**Crystals that contain tellurium: density and mean nearest-neighbour distance**

The table lists the density and mean nearest-neighbour distance of 8 crystals that contain tellurium, calculated with rev-vdW-DF2 in Quantum ESPRESSO. Mean atomic masses are obtained from the formulas, independently of any calculation.

| crystal | structure | density (g/cm³) | mean nearest-neighbour distance (Å) | mean atomic mass (u) |
|---|---|---|---|---|
| GaPbTe | R-3m | 6.957 | 2.74 | 134.84 |
| Ge3Bi2Te6 | R3m | 6.919 | 2.96 | 127.40 |
| Ta2W2Te3Se5 | P3m1 | 8.988 | 2.63 | 125.60 |
| HfTiTe4 | P-3m1 | 7.232 | 2.83 | 122.79 |
| WMoTe2Se2 | P3m1 | 8.357 | 2.61 | 115.49 |
| NbReTe2Se2 | P-6m2 | 8.098 | 2.67 | 115.38 |
| Mo2Te3Se | P2_1/m | 7.389 | 2.64 | 108.95 |
| In2SnTe2Se2 | R3m | 6.343 | 2.86 | 108.78 |

The density tends to fall as the mean nearest-neighbour distance rises. Compare Ge3Bi2Te6 with In2SnTe2Se2: the mean nearest-neighbour distance is 2.96 Å and 2.86 Å, so Ge3Bi2Te6 has the larger mean nearest-neighbour distance. The density of Ge3Bi2Te6 (6.919 g/cm³) is nevertheless higher than that of In2SnTe2Se2 (6.343 g/cm³). The highest density belongs to Ta2W2Te3Se5 (8.988 g/cm³), the lowest density to In2SnTe2Se2 (6.343 g/cm³). Averaged over the 5 crystals that contain selenium, the density is 7.835 g/cm³. Averaged over the others, it is 7.036 g/cm³.